Volume per atom, band gap and formation energy across crystals that contain tellurium

The table lists 15 crystals that contain tellurium with their volume per atom, band gap and formation energy. I calculated all values with r2SCAN+rVV10 in the unnamed code.

| crystal | structure | volume per atom (Å³) | band gap (eV) | formation energy (eV/atom) |
|---|---|---|---|---|
| TeH5C5N3 | P-1 | 11.97 | 1.32 | 0.0711 |
| ReWTeS3 | P2_1/m | 19.96 | 0.00 | -0.5215 |
| Pb3TeO6 | Cmcm | 19.97 | 1.41 | -1.1218 |
| W2Mo2Te5Se2S | Cm | 23.47 | 0.81 | -0.3916 |
| HfMoTe2Se2 | P3m1 | 25.29 | 0.00 | -0.7067 |
| ReMo3Te8 | Pmm2 | 25.61 | 0.00 | -0.1893 |
| ZnCoTe2 | P-4m2 | 26.21 | 0.67 | -0.1494 |
| Ti3Te5Se | R3 | 26.60 | 0.00 | -0.9117 |
| SiPbTeC | R3m | 26.60 | 0.40 | 0.5768 |
| Mg5TeSe3S | Imm2 | 26.61 | 2.37 | -1.3951 |
| MnGeTe3 | R-3 | 28.42 | 0.00 | -0.2773 |
| In6TeSe3S2 | Cm | 29.65 | 0.97 | -0.6428 |
| Bi2Sb2Te3S3 | Pm | 29.78 | 0.23 | -0.2567 |
| TiSnTe4 | P3m1 | 30.47 | 0.00 | -0.4530 |
| MgCd4Te5 | R3m | 34.36 | 1.40 | -0.6144 |

I find no clear link between the volume per atom and the formation energy for these crystals. I note that ZnCoTe2 and Mg5TeSe3S are close in volume per atom, 26.21 Å³ versus 26.61 Å³, yet far apart in formation energy, -0.1494 eV/atom versus -1.3951 eV/atom. I cannot tell from these calculations whether all the crystals listed can be made. Some of them exist only on paper.